**Point defects in crystals that contain calcium and their maximum atomic spin moment and maximum gap near the Fermi level**

Below are 9 point defects in crystals that contain calcium. For each, the maximum atomic spin moment and maximum gap near the Fermi level are given. The values come from HSE06 calculations in VASP. The geometries come from an earlier relaxation with PBEsol.

<table>
<tr><th>crystal</th><th>crystal structure</th><th>defect</th><th>max. spin moment of an atom (μB)</th><th>max. gap near the Fermi level (eV)</th></tr>
<tr><td>CaF2</td><td>fluorite</td><td>Gd-doped, cell of 24 atoms</td><td>7.258</td><td>8.61</td></tr>
<tr><td>CaMgC2O6</td><td>R-3</td><td>Mg vacancy, cell of 39 atoms</td><td>0.175</td><td>6.48</td></tr>
<tr><td>CaCdMo2O8</td><td>I-4</td><td>Ta-doped, cell of 24 atoms</td><td>0.167</td><td>3.49</td></tr>
<tr><td>Ca3SiO5</td><td>R3m</td><td>As-doped, cell of 27 atoms</td><td>0.388</td><td>3.41</td></tr>
<tr><td>CaSO4</td><td>P6_222</td><td>S vacancy, cell of 35 atoms</td><td>0.845</td><td>3.02</td></tr>
<tr><td>CaMg2I6</td><td>–</td><td>I vacancy (next to 3 Mg), sheet, cell of 26 atoms</td><td>0.048</td><td>2.75</td></tr>
<tr><td>Ca2AsCl</td><td>P3m1</td><td>Cu-doped, +1.5% biaxial strain in the (0001) plane, cell of 36 atoms</td><td>0.186</td><td>1.85</td></tr>
<tr><td>Na3Ca2LiI2N2</td><td>Fmmm</td><td>Sb-doped, cell of 30 atoms</td><td>0.216</td><td>1.18</td></tr>
<tr><td>Ca2Mn3O8</td><td>C2/m</td><td>Sb-doped, cell of 26 atoms</td><td>2.996</td><td>1.00</td></tr>
</table>

Gd-doped CaF2 has the largest maximum gap near the Fermi level in the table, 8.61 eV. Sb-doped Ca2Mn3O8 has the smallest maximum gap near the Fermi level, 1.00 eV. Sorting by maximum atomic spin moment gives no clear order in the maximum gap near the Fermi level.